The table lists the electron affinity and band gap of 9 films with (110) faces that contain phosphorus, which we calculate with PBE in SIESTA.

```json
[
  {"crystal": "ZnSnSbP(110)", "crystal structure": "–", "film": "9 Å, P at the surface", "electron affinity (eV)": 4.46, "band gap (eV)": 0.3},
  {"crystal": "AlP(110)", "crystal structure": "zinc blende", "film": "15.6 Å", "electron affinity (eV)": 4.28, "band gap (eV)": 1.2},
  {"crystal": "Ga3Sb2P(110)", "crystal structure": "–", "film": "13 Å, P at the surface", "electron affinity (eV)": 4.25, "band gap (eV)": 0.3},
  {"crystal": "InP(110)", "crystal structure": "zinc blende", "film": "16.9 Å", "electron affinity (eV)": 4.02, "band gap (eV)": 1.0},
  {"crystal": "Al2SbP(110)", "crystal structure": "–", "film": "8 Å, Sb at the surface", "electron affinity (eV)": 3.97, "band gap (eV)": 0.2},
  {"crystal": "GaP(110)", "crystal structure": "zinc blende", "film": "7.8 Å", "electron affinity (eV)": 3.93, "band gap (eV)": 1.3},
  {"crystal": "Al2Ga2PN3(110)", "crystal structure": "Fmm2", "film": "4.8 Å", "electron affinity (eV)": 3.53, "band gap (eV)": 1.0},
  {"crystal": "SrCa2BiP(110)", "crystal structure": "P4/mmm", "film": "6.1 Å", "electron affinity (eV)": 2.78, "band gap (eV)": 0.6},
  {"crystal": "SrCaPBr(110)", "crystal structure": "P4/mmm", "film": "9.2 Å", "electron affinity (eV)": 2.07, "band gap (eV)": 0.8}
]
```

The electron affinity ranges from 2.07 eV for SrCaPBr(110) to 4.46 eV for ZnSnSbP(110). We find no clear link between electron affinity and band gap here. Averaged over the 3 crystals that contain antimony, the electron affinity is 4.23 eV, against 3.44 eV for the remaining crystals. We find nearly the same electron affinity for AlP(110) and Ga3Sb2P(110), 4.28 eV and 4.25 eV, while their values of band gap, 1.2 eV and 0.3 eV, differ clearly.